This entry gives formation energies for 15 crystals that contain nickel. The values come from PBEsol calculations in GPAW 26.7.0. Mean atomic mass comes from the formula alone, not from the calculations.

| crystal | structure | mean atomic mass (u) | formation energy (eV/atom) |
|---|---|---|---|
| NiCu2Ru3Mo2 | C222 | 85.1 | 0.143 |
| Ni2W3 | Immm | 133.8 | 0.132 |
| InNi2Ag | P-6m2 | 85.0 | 0.076 |
| InNi3CuAg | P3m1 | 77.1 | 0.045 |
| In4Ni3Cu3Ag2 | P3m1 | 86.8 | 0.002 |
| FeCo2Ni | P4/mmm | 58.1 | -0.022 |
| Ti2Al8NiCu | P4/mmm | 36.2 | -0.043 |
| In5Ni6Cu | Pmm2 | 82.5 | -0.150 |
| Co3NiSi3Ge | R3 | 49.0 | -0.557 |
| Sc2InNi2 | P4/mbm | 64.4 | -0.563 |
| Al6Co2Ni3Cu | Pmm2 | 43.3 | -0.573 |
| CoNi3Si4 | Pm | 43.4 | -0.600 |
| Ni3O4 | Fd-3m | 34.3 | -0.839 |
| Ti2NiIrSi2 | Pmn2_1 | 67.1 | -0.954 |
| Mg4Zn2CoNiF16 | P-1 | 27.1 | -2.731 |

Mean atomic mass and formation energy tend to rise together. Where the mean atomic mass is higher, the formation energy is mostly higher. An example that breaks the trend is Ti2NiIrSi2, whose mean atomic mass of 67.1 u is higher than the 36.2 u of Ti2Al8NiCu, but whose formation energy of -0.954 eV/atom is lower than the -0.043 eV/atom of Ti2Al8NiCu. The 5 crystals that contain cobalt have a mean formation energy of -0.897 eV/atom. The others have a mean formation energy of -0.215 eV/atom.